### Bulk modulus, formation energy, shear modulus and mean nearest-neighbour distance computed for crystals of space group C2/m that contain carbon

We calculated the bulk modulus, formation energy, shear modulus and mean nearest-neighbour distance of 11 crystals of space group C2/m that contain carbon with PET-OMat-S, using UPET. The results are listed below.

```
crystal    bulk modulus (GPa)  formation energy (eV/atom)  shear modulus (GPa)  mean nearest-neighbour distance (Å)
Hf2Ti3CN4              250.15                      −1.625               150.30                                2.164
Ti5CN4                 266.55                      −1.620               169.38                                2.120
Zr3CN2                 234.34                      −1.558               150.41                                2.305
Zr6C5N                 217.90                      −1.100               159.67                                2.344
Nb3CN2                 281.00                      −0.829               130.74                                2.200
Nb6C5N                 277.86                      −0.609               156.97                                2.210
Nb4C3N2                148.53                      −0.433                95.27                                2.103
Ta2MoC3                315.55                      −0.392               181.68                                2.210
CaZrC4                 101.92                      −0.068                44.58                                1.664
Zn2CdC3N6               95.18                      −0.048                28.58                                1.494
SrHfC4                 104.85                      −0.006                42.81                                1.694
```

Crystals with a larger mean nearest-neighbour distance mostly have a higher shear modulus as well. Zr3CN2 and Ti5CN4 run counter to this tendency. The mean nearest-neighbour distance of Zr3CN2 (2.305 Å) exceeds that of Ti5CN4 (2.120 Å), whereas the shear modulus of Zr3CN2 (150.41 GPa) is lower than that of Ti5CN4 (169.38 GPa). The mean nearest-neighbour distance is largest for Zr6C5N, at 2.344 Å, and smallest for Zn2CdC3N6, at 1.494 Å.